Electron affinity, ionisation energy and band gap of films with (110) faces

The table below lists the electron affinity, ionisation energy and band gap of 15 films with (110) faces, as calculated with LDA in CP2K. The crystal structures used in these calculations had previously been relaxed with PBEsol.

| crystal | crystal structure | film | electron affinity (eV) | ionisation energy (eV) | band gap (eV) |
|---|---|---|---|---|---|
| KF(110) | rock salt | 9.4 Å | 1.1 | 5.90 | 4.8 |
| Al2O3(110) | C2/m | 11.3 Å | 3.0 | 5.71 | 2.7 |
| ScAlGaN3(110) | I4mm | 4.3 Å | 3.2 | 4.46 | 1.3 |
| Si(110) | C2/m | 13.9 Å, H-capped | 3.7 | 4.65 | 1.0 |
| ZnS(110) | zinc blende | 15.1 Å | 3.9 | 6.05 | 2.2 |
| SnPb4Se5(110) | I4/mmm | 12.1 Å | 3.9 | 4.53 | 0.6 |
| InCuTe2(110) | I-42d | 4.4 Å | 4.1 | 5.00 | 0.9 |
| NaAgCl2(110) | P4/mmm | 5.5 Å | 4.1 | 5.59 | 1.5 |
| ZrGeTe4(110) | Cmc2_1 | 3.8 Å | 4.1 | 5.15 | 1.0 |
| InCuSe2(110) | I-42d | 4.1 Å | 4.2 | 5.48 | 1.3 |
| Cs2InAgF6(110) | Fm-3m | 12.7 Å | 4.4 | 6.30 | 1.9 |
| GaN(110) | zinc blende | 9.5 Å | 4.6 | 6.12 | 1.6 |
| AlAs(110) | – | 14 Å, As at the surface | 4.6 | 5.40 | 0.8 |
| InAlN2(110) | I-42d | 6.6 Å | 4.6 | 5.58 | 1.0 |
| GaB3P4C8(110) | – | 11 Å, Ga at the surface | 4.8 | 5.04 | 0.2 |

- The ionisation energy ranges from 4.46 eV for ScAlGaN3(110) to 6.30 eV for Cs2InAgF6(110).
- A larger band gap is usually accompanied by a higher ionisation energy in this table.
- An exception is ScAlGaN3(110) compared with AlAs(110). Its band gap is larger: 1.3 eV versus 0.8 eV. Its ionisation energy is lower: 4.46 eV versus 5.40 eV.
- Similarly, whereas KF(110) has a larger band gap than Cs2InAgF6(110) (4.8 eV and 1.9 eV respectively), the ionisation energy of KF(110) is lower than that of Cs2InAgF6(110), with values of 5.90 eV and 6.30 eV.